## Worked example on molybdenum-doped crystals: substitution energy, change in volume per atom and distance to the site's neighbours

The values in the table were not taken from experiment but calculated with PBEsol in the unnamed plane-wave code: they gave the substitution energy, change in volume per atom and distance to the site's neighbours of 12 molybdenum-doped crystals.

| crystal | crystal structure | defect | substitution energy (eV) | change in volume (%) | mean distance to neighbours (Å) |
|---|---|---|---|---|---|
| RuO2 | P4_2/mnm | Mo-doped, cell of 24 atoms | −2.47 | 1.3 | 1.947 |
| KNbO3 | P4mm | Mo-doped, cell of 30 atoms | 2.65 | −2.0 | 1.943 |
| ZrHfTi2N4 | C2/m | Mo-doped, cell of 32 atoms | 2.81 | 0.2 | 2.204 |
| V3Pt | Pm-3n | Mo-doped, cell of 32 atoms | 0.50 | 0.6 | 2.785 |
| Ta2Si | I4/mcm | Mo-doped, cell of 24 atoms | 0.41 | −0.6 | 2.991 |
| SrTiO3 | cubic perovskite | Mo-doped, cell of 40 atoms | 3.85 | 0.7 | 1.948 |
| ZnS | wurtzite | Mo-doped, cell of 36 atoms | 3.75 | 0.4 | 2.323 |
| Ta2Nb2C3 | R3m | Mo-doped, cell of 28 atoms | 0.73 | −0.7 | 2.084 |
| V3Sn | Pm-3n | Mo-doped, cell of 32 atoms | −0.09 | 0.4 | 2.858 |
| Ti3In3Ir2 | P-62m | Mo-doped, cell of 24 atoms | 1.64 | −0.3 | 2.873 |
| TaCr2 | cubic Laves | Mo-doped, cell of 24 atoms | 0.43 | 1.5 | 2.489 |
| Ti3Ta3Al2C4 | P-3m1 | Mo-doped, cell of 48 atoms | 1.08 | −0.3 | 2.206 |

At one end of the range stood Mo-doped TaCr2, with a change in volume per atom of 1.5 %, the largest change in volume per atom in the table. At the other end stood Mo-doped KNbO3, with −2.0 %. Knowing the substitution energy of a crystal in this set did not tell us much about its change in volume per atom. The defects carried no charge. Their energies assumed that atoms were exchanged with the pure elements.